This table holds lattice parameter c, density and mean nearest-neighbour distance for 19 crystals of the WC type. The values come from MACE-MPA-0 calculations run in MACE.

```
crystal   c (Å)  density (g/cm³)  mean nearest-neighbour distance (Å)
ZrN      2.9101              7.0                                2.324
InPd     4.1103              9.7                                2.788
MoB      2.9645              7.8                                2.266
InNi     3.8849              8.6                                2.660
AlCo     3.7827              5.9                                2.459
NbS      3.2965              6.7                                2.517
HfTe     3.8375             11.0                                2.882
GaSb     4.9346              6.7                                3.130
TiO      2.7241              5.5                                2.140
HfAl     4.7068              8.8                                2.952
AlMo     4.4179              6.6                                2.754
GaN      2.6883              6.9                                2.171
InAu     3.6827             11.1                                2.872
HfS      3.4384             10.2                                2.607
LuTe     4.0161              9.1                                3.057
MoN      2.8634              9.2                                2.172
TaN      2.8348             14.9                                2.226
ErY      5.6192              6.8                                3.493
HfGa     4.5298             10.5                                2.910
```

TaN tops the table in density with 14.9 g/cm³, while TiO comes last with 5.5 g/cm³. Sorting the crystals by density leaves the mean nearest-neighbour distances without a clear trend. A close match in density does not mean a close mean nearest-neighbour distance: LuTe (9.1 g/cm³, 3.057 Å) and MoN (9.2 g/cm³, 2.172 Å) show this.